# Data: surface energy, ionisation energy and electron affinity of films that contain tin

For each of 16 films that contain tin, the table gives surface energy, ionisation energy and electron affinity. These are PBEsol results obtained with Quantum ESPRESSO 7.5.

```json
[
  {"crystal": "Ba2Sn(010)", "crystal structure": "Pnma", "film": "11.1 Å", "surface energy (J/m²)": 0.5, "ionisation energy (eV)": 2.486, "electron affinity (eV)": 2.26},
  {"crystal": "Ba2SnO4(001)", "crystal structure": "I4/mmm", "film": "6.6 Å", "surface energy (J/m²)": 0.5, "ionisation energy (eV)": 3.702, "electron affinity (eV)": 1.33},
  {"crystal": "CaSnO3(0001)", "crystal structure": "R-3", "film": "5.1 Å", "surface energy (J/m²)": 0.8, "ionisation energy (eV)": 4.000, "electron affinity (eV)": 1.21},
  {"crystal": "SnC(001)", "crystal structure": "Pnnm", "film": "3.5 Å", "surface energy (J/m²)": 0.7, "ionisation energy (eV)": 4.224, "electron affinity (eV)": 4.13},
  {"crystal": "Sn5Te4Se(11-20)", "crystal structure": "R-3m", "film": "8.8 Å", "surface energy (J/m²)": 0.3, "ionisation energy (eV)": 4.476, "electron affinity (eV)": 4.06},
  {"crystal": "SnPb2Te2Se(11-20)", "crystal structure": "P-3m1", "film": "8.9 Å", "surface energy (J/m²)": 0.3, "ionisation energy (eV)": 4.604, "electron affinity (eV)": 3.96},
  {"crystal": "MgSnO2(010)", "crystal structure": "P2_1/m", "film": "7.0 Å", "surface energy (J/m²)": 0.8, "ionisation energy (eV)": 4.634, "electron affinity (eV)": 2.89},
  {"crystal": "Sn4PbSe5(100)", "crystal structure": "I4/mmm", "film": "4.2 Å", "surface energy (J/m²)": 0.3, "ionisation energy (eV)": 4.750, "electron affinity (eV)": 3.60},
  {"crystal": "Cs2SnI6(111)", "crystal structure": "Fm-3m", "film": "20.0 Å", "surface energy (J/m²)": 0.1, "ionisation energy (eV)": 5.595, "electron affinity (eV)": 5.47},
  {"crystal": "GeSn2N4(010)", "crystal structure": "P2_1/m", "film": "8.3 Å", "surface energy (J/m²)": 1.7, "ionisation energy (eV)": 5.723, "electron affinity (eV)": 5.58},
  {"crystal": "Cs2SnCl6(111)", "crystal structure": "Fm-3m", "film": "6.0 Å", "surface energy (J/m²)": 0.1, "ionisation energy (eV)": 6.849, "electron affinity (eV)": 3.91},
  {"crystal": "Ge2SnO6(001)", "crystal structure": "C2/c", "film": "5.3 Å", "surface energy (J/m²)": 1.2, "ionisation energy (eV)": 6.932, "electron affinity (eV)": 5.62},
  {"crystal": "CdSnO3(001)", "crystal structure": "C2/m", "film": "14.1 Å", "surface energy (J/m²)": 1.0, "ionisation energy (eV)": 6.973, "electron affinity (eV)": 6.08},
  {"crystal": "TiSnO4(100)", "crystal structure": "I-4m2", "film": "7.7 Å", "surface energy (J/m²)": 0.7, "ionisation energy (eV)": 7.144, "electron affinity (eV)": 4.40},
  {"crystal": "HfSnO4(010)", "crystal structure": "Cmmm", "film": "6.8 Å", "surface energy (J/m²)": 1.0, "ionisation energy (eV)": 7.606, "electron affinity (eV)": 4.91},
  {"crystal": "GeSnO4(010)", "crystal structure": "P2_1/c", "film": "9.3 Å", "surface energy (J/m²)": 1.1, "ionisation energy (eV)": 8.085, "electron affinity (eV)": 6.37}
]
```

GeSnO4(010) has the highest ionisation energy in the table (8.085 eV), Ba2Sn(010) the lowest (2.486 eV). As a tendency, ionisation energy is higher in crystals whose electron affinity is larger. Against the tendency: electron affinity 4.13 eV for SnC(001) and 3.60 eV for Sn4PbSe5(100), ionisation energy 4.224 eV and 4.750 eV. The ionisation energy of SnC(001) is thus lower despite its larger electron affinity.